### Gallium-doped crystals: calculated maximum gap near the Fermi level and distance to the site's neighbours

The following table summarizes calculated maximum gap near the Fermi level and distance to the site's neighbours for 18 gallium-doped crystals. The calculations employed PBEsol as implemented in the unnamed plane-wave code.

<table>
<tr><th>crystal</th><th>crystal structure</th><th>defect</th><th>max. gap near the Fermi level (eV)</th><th>mean distance to neighbours (Å)</th></tr>
<tr><td>SiO2</td><td>C222_1</td><td>Ga-doped, cell of 36 atoms</td><td>5.30</td><td>1.82</td></tr>
<tr><td>LuScSi2O7</td><td>C2</td><td>Ga-doped, cell of 44 atoms</td><td>4.70</td><td>1.82</td></tr>
<tr><td>Zn4SiSnO8</td><td>I-4</td><td>Ga-doped, cell of 28 atoms</td><td>1.49</td><td>1.88</td></tr>
<tr><td>CuPN2</td><td>I-42d</td><td>Ga-doped, cell of 32 atoms</td><td>1.94</td><td>1.89</td></tr>
<tr><td>ScZn3AlO6</td><td>R3m</td><td>Ga-doped, cell of 44 atoms</td><td>1.89</td><td>1.89</td></tr>
<tr><td>Sr2TaAlO6</td><td>Fm-3m</td><td>Ga-doped, cell of 40 atoms</td><td>3.72</td><td>1.95</td></tr>
<tr><td>In2Si2O7</td><td>Fd-3m</td><td>Ga-doped, cell of 44 atoms</td><td>1.79</td><td>1.96</td></tr>
<tr><td>SiC</td><td>wurtzite</td><td>Ga-doped, −0.75% biaxial strain in the (0001) plane, cell of 36 atoms</td><td>1.94</td><td>1.99</td></tr>
<tr><td>MgAl2O4</td><td>Cmcm</td><td>Ga-doped, cell of 70 atoms</td><td>4.87</td><td>1.99</td></tr>
<tr><td>NaAlO2</td><td>R-3m</td><td>Ga-doped, cell of 64 atoms</td><td>4.77</td><td>2.00</td></tr>
<tr><td>InCuO2</td><td>R-3m</td><td>Ga-doped, cell of 28 atoms</td><td>0.39</td><td>2.02</td></tr>
<tr><td>NbInO4</td><td>P2/c</td><td>Ga-doped, cell of 24 atoms</td><td>3.21</td><td>2.04</td></tr>
<tr><td>Ag2GeS3</td><td>Cmc2_1</td><td>Ga-doped, cell of 36 atoms</td><td>0.41</td><td>2.29</td></tr>
<tr><td>Si</td><td>I4_1/amd</td><td>Ga-doped, +1% biaxial strain in the (001) plane, cell of 54 atoms</td><td>0.20</td><td>2.38</td></tr>
<tr><td>MgZn2CdS4</td><td>P3m1</td><td>Ga-doped, cell of 32 atoms</td><td>1.64</td><td>2.40</td></tr>
<tr><td>ScIn3S6</td><td>R3</td><td>Ga-doped, cell of 40 atoms</td><td>1.41</td><td>2.51</td></tr>
<tr><td>AlAgTe2</td><td>I-42d</td><td>Ga-doped, cell of 32 atoms</td><td>0.94</td><td>2.64</td></tr>
<tr><td>ZnCd3HgTe5</td><td>Cm</td><td>Ga-doped, cell of 30 atoms</td><td>0.22</td><td>2.70</td></tr>
</table>

The data indicate an inverse tendency: where the distance to the site's neighbours is larger, the maximum gap near the Fermi level is mostly smaller. A counterexample is given by Ga-doped NaAlO2 and Ga-doped Zn4SiSnO8. With a distance to the site's neighbours of 2.00 Å, Ga-doped NaAlO2 exceeds Ga-doped Zn4SiSnO8 (1.88 Å) in this respect, but its maximum gap near the Fermi level, 4.77 eV, is larger than the 1.49 eV found for Ga-doped Zn4SiSnO8. The 10 crystals that contain oxygen have a mean distance to the site's neighbours of 1.94 Å, compared with 2.35 Å for the remaining entries. The distance to the site's neighbours of Ga-doped In2Si2O7 (1.96 Å) is close to that of Ga-doped MgAl2O4 (1.99 Å), whereas their maximum gap near the Fermi level values, 1.79 eV and 4.87 eV, are distinctly different.